## A comparison of minimum direct gap and effective electron mass across single layers

The table below lists the minimum direct gap and effective electron mass of 12 single layers, all calculated with PBE+D3(BJ) in VASP 6.6.1.

```json
[
  {"crystal": "Si3As2O9", "minimum direct gap (eV)": 5.303, "electron mass (mₑ)": 5.93},
  {"crystal": "InClO", "minimum direct gap (eV)": 2.845, "electron mass (mₑ)": 0.39},
  {"crystal": "Ta2BiPS4O4", "minimum direct gap (eV)": 2.493, "electron mass (mₑ)": 0.64},
  {"crystal": "ZrHf3N4Cl4", "minimum direct gap (eV)": 2.417, "electron mass (mₑ)": 0.62},
  {"crystal": "MgAl2S4", "minimum direct gap (eV)": 2.300, "electron mass (mₑ)": 0.35},
  {"crystal": "CdH2O2", "minimum direct gap (eV)": 2.266, "electron mass (mₑ)": 0.43},
  {"crystal": "Cu2WS4", "minimum direct gap (eV)": 1.944, "electron mass (mₑ)": 1.38},
  {"crystal": "SnS2", "minimum direct gap (eV)": 1.834, "electron mass (mₑ)": 0.38},
  {"crystal": "Cd2SbPS6", "minimum direct gap (eV)": 1.605, "electron mass (mₑ)": 0.22},
  {"crystal": "In6Te3Se2S", "minimum direct gap (eV)": 1.260, "electron mass (mₑ)": 0.30},
  {"crystal": "HfPtSe2S2", "minimum direct gap (eV)": 0.934, "electron mass (mₑ)": 0.42},
  {"crystal": "ScNbBr2N2", "minimum direct gap (eV)": 0.859, "electron mass (mₑ)": 0.19}
]
```

The effective electron mass ranges from 0.19 mₑ for ScNbBr2N2 up to 5.93 mₑ for Si3As2O9. In most cases a larger minimum direct gap goes with a larger effective electron mass. One exception concerns InClO and Cu2WS4. The minimum direct gap is larger for InClO (2.845 eV) than for Cu2WS4 (1.944 eV), while the effective electron mass of InClO, at 0.39 mₑ, is smaller than that of Cu2WS4, at 1.38 mₑ.